Notes on elastic constant C33, Debye temperature, elastic constant C12 and volume per atom of crystals of space group P-6m2

This table holds the elastic constant C33, Debye temperature, elastic constant C12 and volume per atom of 8 crystals of space group P-6m2, calculated with PET-OMat-S in UPET 0.3.1.

```
crystal      C33 (GPa)  elastic Debye temperature (K)  C12 (GPa)  volume per atom (Å³)
Ta2CrCN2           684                            564        141                  10.3
ZnCo6P4            282                            502        140                  11.3
TaMn6Al3As3        253                            481         95                  14.0
Ni7Si4             285                            437        194                  11.5
CoNi2Pd            326                            397        145                  12.1
LaLuO3             313                            286         93                  20.0
RbCd6Au4            64                            136         45                  23.9
MgCd3               49                            125         29                  22.3
```

Ta2CrCN2 has the highest elastic constant C33 in the table, 684 GPa, and MgCd3 has the lowest elastic constant C33, 49 GPa. On the whole, the elastic constant C33 is higher where the elastic constant C12 is higher. One pair that does not fit is ZnCo6P4 (elastic constant C12 140 GPa, elastic constant C33 282 GPa) and LaLuO3 (elastic constant C12 93 GPa, elastic constant C33 313 GPa). The elastic constant C12 of ZnCo6P4 is higher, and still its elastic constant C33 is lower.